I ran PET-OMat-S calculations in UPET for 6 crystals that contain mercury. The table gives their elastic constant C13, formation energy and mean nearest-neighbour distance.

| crystal | structure | C13 (GPa) | formation energy (eV/atom) | mean nearest-neighbour distance (Å) |
|---|---|---|---|---|
| Be3HgSe2S2 | R3m | 41.44 | -0.635 | 2.2059 |
| In2HgS4 | I-4 | 21.80 | -0.454 | 2.5171 |
| Hg4TeSeS2 | P3m1 | 29.23 | -0.125 | 2.6476 |
| Zn4HgTe5 | I-4 | 32.95 | -0.409 | 2.6987 |
| KCo2Hg9 | P6/mmm | 19.57 | 0.136 | 2.8524 |
| HgSnSe2 | R-3m | 39.70 | -0.251 | 2.9614 |

KCo2Hg9 has the highest formation energy in the table, at 0.136 eV/atom. Be3HgSe2S2 has the lowest, at -0.635 eV/atom. Crystals with a larger mean nearest-neighbour distance mostly have a higher formation energy as well. It is a tendency, not a strict rule.

Compare Zn4HgTe5 with Hg4TeSeS2. Zn4HgTe5 has the larger mean nearest-neighbour distance of the two, 2.6987 Å against 2.6476 Å. Its formation energy is still lower, -0.409 eV/atom against -0.125 eV/atom. The 3 crystals that contain sulfur have a mean formation energy of -0.405 eV/atom. The others average -0.175 eV/atom.